Calculated values of electron affinity and minimum direct gap for films that contain gallium

For 13 films that contain gallium, the electron affinity and minimum direct gap were calculated with SCAN using GPAW. The results are tabulated below. The geometries came from an earlier relaxation with PBEsol.

```
crystal	crystal structure	film	electron affinity (eV)	minimum direct gap (eV)
LiGaGe(11-20)	P6_3mc	4.2 Å	3.5	0.21
GaBP2(11-20)	P3m1	5.2 Å	5.3	0.53
Ga2InN3(10-10)	–	8 Å, In at the surface	4.4	0.55
Ga2SbP(110)	–	8 Å, Sb at the surface	3.9	0.59
GaSb(110)	zinc blende	13.0 Å	4.1	0.73
AlGa2P3(100)	Imm2	5.8 Å	5.1	0.94
GaAs(110)	zinc blende	16.1 Å	4.0	1.13
GaCuSe2(110)	I-42d	11.9 Å	4.1	1.17
GaIn2P3(100)	I-4m2	10.1 Å	4.2	1.49
Al2GaAs2P(11-20)	P3m1	7.9 Å	4.2	1.67
GaP(110)	zinc blende	7.7 Å	4.2	2.12
Al3Ga2As3P2(010)	Cm	4.0 Å	3.7	2.36
Al2GaAsP2(11-20)	P3m1	3.9 Å	3.7	2.47
```

Across the entries, the minimum direct gap and the electron affinity varied without a clear pattern between them. The electron affinity was largest for GaBP2(11-20), with 5.3 eV, and smallest for LiGaGe(11-20), with 3.5 eV.